**Table: density and mean nearest-neighbour distance for crystals of three elements**

Below are calculated density and mean nearest-neighbour distance for 9 crystals of three elements. The method throughout is SevenNet-l3i5, and the code is SevenNet. The mean atomic mass is not a calculated result. It follows directly from the formula.

| crystal | structure | density (g/cm³) | mean atomic mass (u) | mean nearest-neighbour distance (Å) |
|---|---|---|---|---|
| ZrSi2N4 | Cc | 4.4 | 29.1 | 1.7712 |
| Mn3SnC | Pm-3m | 8.3 | 59.1 | 2.1063 |
| TaNb2N3 | P-6m2 | 10.4 | 68.1 | 2.2187 |
| CoNiSi4 | P4/mmm | 4.9 | 38.3 | 2.3211 |
| LiGaSe2 | R3m | 4.0 | 58.7 | 2.4081 |
| Mg5ZnS6 | R3 | 2.3 | 31.6 | 2.4231 |
| Li2VSe2 | Fmm2 | 3.6 | 44.6 | 2.5044 |
| HfAgS2 | R3m | 7.5 | 87.6 | 2.6379 |
| LiPd2Sn | Heusler | 8.7 | 84.6 | 2.7536 |

Of all the entries, TaNb2N3 has the highest density, at 10.4 g/cm³, and Mg5ZnS6 has the lowest, at 2.3 g/cm³. Crystals with a higher density tend to have a higher mean atomic mass as well, though this is a tendency and not a strict rule. An exception to watch for is ZrSi2N4. Its density of 4.4 g/cm³ is above the 3.6 g/cm³ of Li2VSe2, and still its mean atomic mass (29.1 u) is lower than that of Li2VSe2 (44.6 u). The volume per atom of Li2VSe2 is 20.587 Å³, against 11.074 Å³ for ZrSi2N4. That is why Li2VSe2 is the less dense of the two even though its atoms are heavier, as density is mean atomic mass divided by volume per atom. TaNb2N3 and HfAgS2 are another exception: TaNb2N3 has the higher density (10.4 g/cm³ against 7.5 g/cm³), yet its mean atomic mass is lower (68.1 u against 87.6 u). Although the atoms of HfAgS2 are heavier, it is the less dense of the two because they take up more room, with a volume per atom of 19.520 Å³ against 10.904 Å³ for TaNb2N3. Density is the mean atomic mass divided by the volume per atom, so this fully accounts for it.